We ran PBEsol+D3 in GPAW 26.7.0 on 6 crystals of space group P3m1. What came out is the density and volume per atom you see in the table. Don't count the mean atomic mass as a result. It comes from the formula alone.

| crystal | mean atomic mass (u) | density (g/cm³) | volume per atom (Å³) |
|---|---|---|---|
| BiTeBr | 138.83 | 7.02 | 32.9 |
| PtTeSe | 133.88 | 10.66 | 20.9 |
| TaSeS | 97.33 | 8.52 | 19.0 |
| TiTeSe | 84.81 | 6.31 | 22.3 |
| Cd2SeS | 83.96 | 5.47 | 25.5 |
| SnSeS | 76.58 | 5.50 | 23.1 |

Now compare the mean atomic mass with the density. A higher mean atomic mass mostly comes with a higher density. But look at BiTeBr and PtTeSe. BiTeBr has the higher mean atomic mass, 138.83 u against 133.88 u. Yet its density is lower: 7.02 g/cm³ against 10.66 g/cm³. BiTeBr has heavier atoms than PtTeSe. Still, BiTeBr is the less dense one. That is because its atoms take up more room: 32.9 Å³ per atom against 20.9 Å³. The volume difference is the whole story here. For the density, the two ends are PtTeSe at 10.66 g/cm³ and Cd2SeS at 5.47 g/cm³.